Here the volume per atom, minimum optical phonon frequency and birefringence of 14 crystals of three elements are shown. Each value was calculated in VASP, with PBEsol as the method.

```
crystal,volume per atom (Å³),min. optical phonon at Γ (cm⁻¹),"birefringence, extraordinary less ordinary index"
GaAl3N4 (P-43m),10.697,242.7,0.00
CaMgGe (half-Heusler),25.201,209.0,0.00
Zr2CN4 (P-3m1),12.365,148.5,0.30
SnSiO4 (I-4m2),11.212,141.0,0.02
HfPdPb (half-Heusler),21.451,127.7,0.00
ScIn3N4 (P-43m),15.174,114.8,0.00
LiGaS2 (I-42d),19.696,111.4,0.07
Si4SnC5 (P3m1),11.398,102.4,0.10
Li3NbS4 (P-43m),27.146,86.1,0.00
LaScO3 (P-3m1),13.438,77.9,-0.05
BaPb3O4 (I4mm),20.253,58.3,-0.21
CsYSe2 (R-3m),31.299,58.0,-0.21
Hf3SnO8 (I-42m),11.001,52.1,-0.10
ZrTiO4 (I-4m2),12.774,-135.0,-0.15
```

The minimum optical phonon frequency ranges from -135.0 cm⁻¹ for ZrTiO4 to 242.7 cm⁻¹ for GaAl3N4. A higher minimum optical phonon frequency mostly goes with a higher birefringence in this table, but not in every case. An exception to this tendency is formed by GaAl3N4 and Si4SnC5. The minimum optical phonon frequency of GaAl3N4 is higher (242.7 cm⁻¹ against 102.4 cm⁻¹), yet its birefringence (0.00) is lower than that of Si4SnC5 (0.10). If only the 5 crystals that contain oxygen are considered, a mean minimum optical phonon frequency of 38.9 cm⁻¹ is obtained, compared with 133.4 cm⁻¹ for the remaining crystals. When the phonon frequencies are read from this table, any negative value is to be understood as an imaginary frequency. A structure with an imaginary frequency is not stable in this form.